## Longitudinal speed of sound, elastic constant C44, elastic constant C12 and mean nearest-neighbour distance of crystals of the Cu3Au type: calculated values

Each row of the table is one of 14 crystals of the Cu3Au type. The columns give longitudinal speed of sound, elastic constant C44, elastic constant C12 and mean nearest-neighbour distance, calculated with r2SCAN and the unnamed program.

```
crystal	longitudinal speed of sound (km/s)	C44 (GPa)	C12 (GPa)	mean nearest-neighbour distance (Å)
PtIr3	5.2	214	252.2	2.73
Rh3Mo	6.5	190	210.8	2.71
PdIr3	5.2	177	247.4	2.73
AlNi3	6.6	154	165.8	2.49
AlPt3	4.7	122	196.4	2.75
Ni3Pd	5.7	112	163.1	2.55
CoCu3	5.2	93	137.2	2.54
Cd3Ni	3.7	44	82.3	2.92
Sc3Tl	4.1	34	51.0	3.20
LaIn3	3.6	32	35.8	3.37
Au3Pd	3.3	30	153.8	2.88
YIn3	3.7	29	41.5	3.26
ScIn3	3.7	23	44.9	3.18
YPb3	2.6	20	52.7	3.44
```

- The highest longitudinal speed of sound in the table belongs to AlNi3, at 6.6 km/s. The lowest belongs to YPb3, at 2.6 km/s.
- Compare any two crystals in the table. In most cases, the one with the larger mean nearest-neighbour distance has the lower longitudinal speed of sound.
- An exception to the trend: Sc3Tl has a larger mean nearest-neighbour distance than Au3Pd (3.20 Å against 2.88 Å), but a higher longitudinal speed of sound (4.1 km/s against 3.3 km/s).
- The mean longitudinal speed of sound depends on the group. It is 3.7 km/s for the 3 crystals that contain indium. It is 4.8 km/s for those that do not.